# Boron-doped crystals and their substitution energy, density of states near the Fermi level and distance to the site's neighbours

We worked through 8 boron-doped crystals in CP2K, computing the substitution energy, density of states near the Fermi level and distance to the site's neighbours of each with LDA, and the results went into the table below.

| crystal | crystal structure | defect | substitution energy (eV) | DOS within 0.4 eV of the Fermi level (states/eV per atom) | mean distance to neighbours (Å) |
|---|---|---|---|---|---|
| Sc2C | CdI2 type | B-doped, cell of 27 atoms | 1.427 | 0.853 | 2.31 |
| Ge2Sn | P3m1 | B-doped, cell of 24 atoms | 1.420 | 0.121 | 2.18 |
| Si2Ge3Sn | P3m1 | B-doped, cell of 24 atoms | 0.927 | 0.096 | 2.14 |
| Ge | diamond | B-doped, cell of 32 atoms | 0.806 | 0.136 | 2.10 |
| Si5Sn3 | P3m1 | B-doped, cell of 32 atoms | 0.535 | 0.088 | 2.21 |
| Si5Sn | P-3m1 | B-doped, cell of 36 atoms | 0.166 | 0.077 | 2.16 |
| Si5Ge3C2 | R3m | B-doped, cell of 30 atoms | −1.468 | 0.126 | 2.10 |
| SiC | Cm | B-doped, cell of 30 atoms | −1.966 | 0.076 | 1.89 |

Looking down the substitution energy column, B-doped Sc2C came out on top with 1.427 eV, while B-doped SiC was at the other end with −1.966 eV. There was a rough trend: a higher substitution energy tended to come with a larger distance to the site's neighbours. One exception was B-doped Si2Ge3Sn against B-doped Si5Sn3. B-doped Si2Ge3Sn had the higher substitution energy (0.927 eV against 0.535 eV), yet its distance to the site's neighbours was smaller, 2.14 Å against 2.21 Å. Averaged over the 5 crystals that contain silicon, the substitution energy came to −0.361 eV, and over the rest to 1.218 eV.